Point defects in crystals that contain nitrogen: change in volume per atom and distance to the site's neighbours

Each row is one of 13 point defects in crystals that contain nitrogen. The columns hold change in volume per atom and distance to the site's neighbours. The values come from PBEsol calculations run in VASP.

| crystal | crystal structure | defect | change in volume (%) | mean distance to neighbours (Å) |
|---|---|---|---|---|
| Al3Ga2InN6 | Cm | O-doped, cell of 36 atoms | 0.44 | 2.05 |
| Ga3InN4 | P3m1 | 6.25% O | 0.92 | 2.06 |
| InAlN2 | Cm | 6.25% O | 0.59 | 2.09 |
| ZrHf2TiN4 | Pmmm | 25% C | 2.05 | 2.22 |
| Hf2Nb2PC2N | I4/mmm | B-doped, cell of 32 atoms | 1.14 | 2.24 |
| TaNbCN | P3m1 | 11.1% O | 0.06 | 2.27 |
| AlN | zinc blende | Se-doped, cell of 32 atoms | 4.92 | 2.31 |
| Hf2CN | R-3m | 25% Zr, −0.5% biaxial strain in the (0001) plane | 0.65 | 2.32 |
| HfTiCN | P4mm | P-doped, cell of 32 atoms | 2.96 | 2.36 |
| ScN | I4/mmm | 6.25% Sr, +1.6% biaxial strain in the (001) plane | 1.60 | 2.41 |
| Zr2HfTi2N5 | R3m | 20% S | 10.08 | 2.58 |
| In3As2N | P3m1 | S-doped, cell of 24 atoms | 4.76 | 2.73 |
| Hf3Ti2N5 | R-3m | 25% Sn | 9.56 | 2.98 |

Where the distance to the site's neighbours is larger, the change in volume per atom is usually larger too. TaNbCN with 11.1% O and Ga3InN4 with 6.25% O run against this tendency. The distance to the site's neighbours of TaNbCN with 11.1% O is larger, at 2.27 Å against 2.06 Å. Yet its change in volume per atom is smaller, at 0.06 % against 0.92 %. Hf2CN with 25% Zr and ZrHf2TiN4 with 25% C are a further exception. Hf2CN with 25% Zr has the larger distance to the site's neighbours, at 2.32 Å against 2.22 Å. Its change in volume per atom is still smaller, at 0.65 % against 2.05 %. Se-doped AlN and Hf2CN with 25% Zr have nearly the same distance to the site's neighbours, 2.31 Å and 2.32 Å. Their changes in volume per atom differ clearly, at 4.92 % and 0.65 %.